## Films that contain platinum and their calculated work function and density of states near the Fermi level

The following table gives the calculated work function and density of states near the Fermi level for each of 11 films that contain platinum. All values were obtained with PBE in VASP 6.6.1.

```
crystal            crystal structure                     film  work function (eV)  DOS within 0.2 eV of the Fermi level (states/eV per atom)
Sc2Pt3Si2(010)                  Pbam                   13.1 Å                3.65                                                        0.4
NbAl3Pt2(110)                 Pmc2_1                    7.4 Å                4.52                                                        0.5
Mg2PdPt(010)                    C2/m                    4.5 Å                3.88                                                        0.5
NiPtGe2(010)                  Pmc2_1                    6.1 Å                4.70                                                        0.6
AgAu2Pt2(001)                      –   7 Å, Pt at the surface                5.21                                                        0.7
PdPtF6(11-20)                    R-3                   13.2 Å                7.94                                                        0.8
Pt4Si2GeSn(010)                    –  12 Å, Sn at the surface                4.40                                                        0.4
Al6Ni2Cu4Pt3(001)                  –  13 Å, Ni at the surface                4.20                                                        0.3
Al3Co5Pt2(110)                     –  10 Å, Pt at the surface                5.27                                                        1.0
Pt5Re2Mo3(100)                     –  11 Å, Re at the surface                5.34                                                        0.8
Ta2Pt6Si3Ge(100)                   –   8 Å, Ta at the surface                4.70                                                        0.4
```

The density of states near the Fermi level is highest for Al3Co5Pt2(110), which reaches 1.0 states/eV per atom, and lowest for Al6Ni2Cu4Pt3(001), which has 0.3 states/eV per atom. On the whole, crystals with a higher density of states near the Fermi level also have a larger work function. Consider, as a counterexample, Mg2PdPt(010) and Ta2Pt6Si3Ge(100). The density of states near the Fermi level is 0.5 states/eV per atom for Mg2PdPt(010) and 0.4 states/eV per atom for Ta2Pt6Si3Ge(100), whereas the work function is 3.88 eV and 4.70 eV, so the work function of Mg2PdPt(010) is smaller despite its higher density of states near the Fermi level. A further exception should be recorded. Of Sc2Pt3Si2(010) and Al6Ni2Cu4Pt3(001), it is Sc2Pt3Si2(010) that has the higher density of states near the Fermi level (0.4 states/eV per atom, compared with 0.3 states/eV per atom for Al6Ni2Cu4Pt3(001)). Nevertheless, its work function is smaller, with 3.65 eV for Sc2Pt3Si2(010) and 4.20 eV for Al6Ni2Cu4Pt3(001). Grouping the table, we obtain a mean density of states near the Fermi level of 0.4 states/eV per atom for the 3 crystals that contain silicon and of 0.7 states/eV per atom for all others.